The data set covers 9 tellurium vacancies. For each of them it gives the density of states near the Fermi level and outward shift of the neighbours, calculated with PBEsol using GPAW 26.7.0.

| crystal | crystal structure | defect | DOS within 0.4 eV of the Fermi level (states/eV per atom) | mean outward shift of neighbours (Å) |
|---|---|---|---|---|
| GaTe | rock salt | Te vacancy, cell of 31 atoms | 0.40 | 0.1 |
| ScTaGe2Te2 | P4mm | Te vacancy (5-fold site), cell of 23 atoms | 0.36 | 0.0 |
| CdSnPbTe3 | P3m1 | Te vacancy (next to 3 Pb and 3 Sn), cell of 23 atoms | 0.30 | −0.1 |
| RhTe2 | Pa-3 | Te vacancy, cell of 23 atoms | 0.59 | 0.0 |
| Ti5Te4 | I4/m | Te vacancy, cell of 26 atoms | 0.93 | 0.0 |
| LiGaTe2 | R3m | Te vacancy (next to 3 Ga and 1 Li), cell of 27 atoms | 0.25 | −0.1 |
| Hf3Te2Se2S2 | – | Te vacancy, sheet, cell of 26 atoms | 0.31 | 0.3 |
| In2TeSe | R-3m | Te vacancy, cell of 27 atoms | 0.36 | −0.4 |
| Ga2GeTe4 | – | Te vacancy (next to 6 Ga), sheet, cell of 27 atoms | 0.29 | 0.2 |

Between density of states near the Fermi level and outward shift of the neighbours there is no evident trend across the listed crystals. At the top end of the density of states near the Fermi level range stands the Te vacancy in Ti5Te4 with 0.93 states/eV per atom. The bottom end is the Te vacancy in LiGaTe2 with 0.25 states/eV per atom.